Here we collect the mean nearest-neighbour distance and surface energy of 10 films that contain titanium. The values come from calculations with PET-MAD-S 1.6, run in UPET.

| crystal | crystal structure | film | mean nearest-neighbour distance (Å) | surface energy (J/m²) |
|---|---|---|---|---|
| Ti3MoSi2C6(100) | C2 | 14.5 Å | 1.915 | 1.79 |
| TiTaCN(11-20) | R3m | 6.1 Å | 2.056 | 3.26 |
| Ti2C(11-20) | R-3m | 7.7 Å | 2.057 | 3.16 |
| ZrHf2Ti2N5(110) | I4/mmm | 8.8 Å | 2.126 | 1.36 |
| TiNbC2(110) | P4/mmm | 8.8 Å | 2.129 | 1.68 |
| HfTiN2(110) | P4/mmm | 6.5 Å | 2.135 | 1.38 |
| TiIrSi(010) | Pnma | 3.8 Å | 2.470 | 2.57 |
| Ti2WSi6(100) | C2/m | 8.1 Å | 2.478 | 1.60 |
| TiTaSiGe(100) | Pmn2_1 | 5.2 Å | 2.498 | 1.75 |
| TiW2(100) | C2/m | 3.9 Å | 2.530 | 3.24 |

Knowing the mean nearest-neighbour distance of a crystal here says little about its surface energy. TiTaCN(11-20) has the highest surface energy in the table, 3.26 J/m². ZrHf2Ti2N5(110) has the lowest, 1.36 J/m².